### Films that contain gallium compared by ionisation energy and band gap

This covers 10 films that contain gallium. The ionisation energy and band gap in the table were all obtained from PBE+D3(BJ) calculations in VASP. Structural relaxation was done separately, with PBEsol, before any of these values were calculated.

```
crystal            crystal structure   film  ionisation energy (eV)  band gap (eV)
Ga3SbAs2(11-20)                 P3m1  6.2 Å                     4.8          0.145
GaCuTeS(11-20)                   R3m  6.0 Å                     4.9          0.301
Ga2InSb2As(11-20)               P3m1  8.6 Å                     4.6          0.728
GaAs(110)                zinc blende  8.0 Å                     4.9          0.981
Ga2InN3(100)                  Cmc2_1  5.0 Å                     5.9          1.157
AlGa2As3(11-20)                 P3m1  4.0 Å                     5.3          1.651
AlGaInAs3(11-20)                P3m1  4.1 Å                     5.3          1.666
GaP(11-20)                  wurtzite  7.7 Å                     5.5          1.727
Ga3InP4(010)                      Cm  3.9 Å                     5.5          1.816
Li2AlGaO4(010)                  C2/m  7.1 Å                     5.8          2.685
```

The highest ionisation energy here belongs to Ga2InN3(100), at 5.9 eV. The lowest ionisation energy belongs to Ga2InSb2As(11-20), at 4.6 eV. Broadly, the crystals with a larger band gap are the ones with a higher ionisation energy, though there are exceptions.

GaP(11-20) doesn't fit that tendency. Its band gap is larger than that of Ga2InN3(100) (1.727 eV against 1.157 eV), yet its ionisation energy is lower (5.5 eV against 5.9 eV). The 5 crystals that contain arsenic have a mean ionisation energy of 5.0 eV. The rest come to 5.5 eV.